### Table of densities of states near the Fermi level: crystals that contain platinum

Using VASP at the r2SCAN+rVV10 level, I obtained the densities of states near the Fermi level of 8 crystals that contain platinum, as listed below. I did not relax the structures again, as this had been done beforehand with r2SCAN. The mean atomic mass is not a result of my calculations. It follows directly from the formula.

| crystal | structure | DOS within 0.2 eV of the Fermi level (states/eV per atom) | mean atomic mass (u) |
|---|---|---|---|
| PtIrSi2 | Pmn2_1 | 0.12 | 111 |
| Pd4Pt2Si3 | Amm2 | 0.19 | 100 |
| Cu6Pt | R-3m | 0.31 | 82 |
| AlCuPt | Imma | 0.37 | 95 |
| Ti2PdPtSi4 | Pm | 0.38 | 64 |
| MgPt | P2_13 | 0.38 | 110 |
| MgAlPt2 | P2_1 | 0.39 | 110 |
| CdPt3 | Cu3Au type | 0.96 | 174 |

The density of states near the Fermi level and the mean atomic mass do not appear to be related in any clear way here. Split into two groups, the table gives a mean density of states near the Fermi level of 0.23 states/eV per atom for the 3 crystals that contain silicon and 0.48 states/eV per atom for all others.